# A look at density, band gap, mean nearest-neighbour distance and formation energy across crystals of space group Cmcm that contain selenium

This table lists density, band gap, mean nearest-neighbour distance and formation energy for 7 crystals of space group Cmcm that contain selenium, all calculated with PBEsol in GPAW.

```
crystal   density (g/cm³)  band gap (eV)  mean nearest-neighbour distance (Å)  formation energy (eV/atom)
ScBiSeO2              7.3           0.93                                 2.32                      -1.955
VBiSe4                5.6           0.00                                 2.35                      -0.282
K2SeOF4               3.2           5.08                                 2.08                      -2.157
CuAgSe                7.2           0.00                                 2.43                      -0.011
VSe                   6.4           0.26                                 2.56                      -0.601
Zr3Te2Se              7.7           0.00                                 2.80                      -1.075
MgSeO4                3.8           3.05                                 1.72                      -1.464
```

- Zr3Te2Se has the largest mean nearest-neighbour distance here, 2.80 Å. At the other end is MgSeO4, with 1.72 Å.
- Mean nearest-neighbour distance and band gap mostly pull in opposite directions in this table.
- VSe and VBiSe4 don't follow the trend. The mean nearest-neighbour distance of VSe is 2.56 Å, that of VBiSe4 2.35 Å, yet VSe has the larger band gap: 0.26 eV against 0.00 eV.

With PBEsol, calculated band gaps usually come out below the measured ones.